## Table of crystals of three elements with density, minimum direct gap and mean nearest-neighbour distance

What follows is a table of 6 crystals of three elements. The density, minimum direct gap and mean nearest-neighbour distance in it were calculated at the revPBE+D3(BJ) level with SIESTA. Keep in mind that the mean atomic mass comes from the formula, not from the calculations.

| crystal | mean atomic mass (u) | density (g/cm³) | minimum direct gap (eV) | mean nearest-neighbour distance (Å) |
|---|---|---|---|---|
| Mg3ZnO4 (P4/mmm) | 25 | 4.4 | 3.676 | 2.105 |
| Na3Ag2F5 (R-3m) | 38 | 4.6 | 1.990 | 2.353 |
| Mg3CdS4 (P-43m) | 39 | 2.9 | 3.089 | 2.446 |
| RbCuO (I4/mmm) | 55 | 4.3 | 1.331 | 2.178 |
| ZnAu2O4 (I4_1/amd) | 75 | 8.9 | 1.117 | 2.010 |
| SnSeS (P3m1) | 77 | 5.4 | 0.859 | 2.660 |

As a rough rule, crystals with a larger minimum direct gap here tend to have a lower density, though not in every case. For Mg3ZnO4 and Mg3CdS4, the minimum direct gap is 3.676 eV and 3.089 eV, and the density is 4.4 g/cm³ and 2.9 g/cm³. Here the crystal with the larger minimum direct gap has the higher density, against the tendency. If you sort by density, ZnAu2O4 comes out on top with 8.9 g/cm³ and Mg3CdS4 at the bottom with 2.9 g/cm³.